Screening results: band gaps for crystals that contain nitrogen

Using GPAW 26.7.0 with PBE0@PBE, we computed the band gaps for a set of 11 crystals that contain nitrogen, listed in the table that follows. We took structures that had already been relaxed with LDA. The mean atomic mass listed for each crystal is fixed by its formula and is not an outcome of the calculations.

| crystal | structure | band gap (eV) | mean atomic mass (u) |
|---|---|---|---|
| GaB2AsN2 | Cm | 1.6 | 32.4 |
| Ge2N2O | Cmc2_1 | 5.1 | 37.9 |
| GaN | wurtzite | 4.1 | 41.9 |
| Mg4SiGe3N8 | P1 | 5.4 | 28.5 |
| Si3N4 | P31c | 6.9 | 20.0 |
| AlIn3N4 | Cm | 2.0 | 53.4 |
| GaN | rock salt | 2.6 | 41.9 |
| GaAlN2 | P3m1 | 5.1 | 31.2 |
| Ge3N4 | I-43d | 4.2 | 39.1 |
| ZrSiN2O | Cm | 5.1 | 32.7 |
| SrHfN2 | R-3m | 1.8 | 73.5 |

The band gap and the mean atomic mass pull in opposite directions. A larger band gap usually means a lower mean atomic mass. Compare GaN (wurtzite) with GaB2AsN2: the band gap is larger for GaN (wurtzite) (4.1 eV against 1.6 eV), while the mean atomic mass is higher (41.9 u against 32.4 u). For the 3 entries that contain silicon, the mean band gap comes to 5.8 eV, while the remaining crystals average 3.3 eV. The band gap spans from 1.6 eV for GaB2AsN2 up to 6.9 eV for Si3N4.